# Overview of the calculated density of states near the Fermi level and work function of films that contain aluminium

Calculations with LDA, carried out in SIESTA 5.4.2, provided the density of states near the Fermi level and work function of the 11 films that contain aluminium given in the table. The geometries were not relaxed in these calculations but had been optimized earlier with r2SCAN.

| crystal | crystal structure | film | DOS within 0.2 eV of the Fermi level (states/eV per atom) | work function (eV) |
|---|---|---|---|---|
| Sc2Al(10-10) | P6_3/mmc | 16.8 Å | 1.16 | 3.32 |
| Hf2Al3(100) | Fdd2 | 9.5 Å | 0.73 | 3.86 |
| Al5Mo(10-10) | P6_322 | 12.7 Å | 0.34 | 4.05 |
| Al3Cu3Ru4(100) | C2/m | 21.8 Å | 0.79 | 4.10 |
| TiAl4Co(010) | Amm2 | 7.8 Å | 0.65 | 4.20 |
| NbAlNi2(110) | Heusler | 8.4 Å | 0.81 | 4.20 |
| ZnAl4Ni(100) | I422 | 12.1 Å | 0.44 | 4.20 |
| Al4CuRu(100) | I422 | 8.9 Å | 0.54 | 4.29 |
| NbAlRu2(110) | P4/mmm | 8.7 Å | 0.56 | 4.57 |
| Al2NiPt(100) | I4/mmm | 4.1 Å | 0.54 | 4.90 |
| AlRh3(0001) | P6_3/mmc | 8.6 Å | 1.25 | 4.96 |

With 4.96 eV, AlRh3(0001) has the largest work function of all crystals in the table, whereas the work function of Sc2Al(10-10) is smallest, at 3.32 eV. The work function does not follow the density of states near the Fermi level in any clear way for these crystals.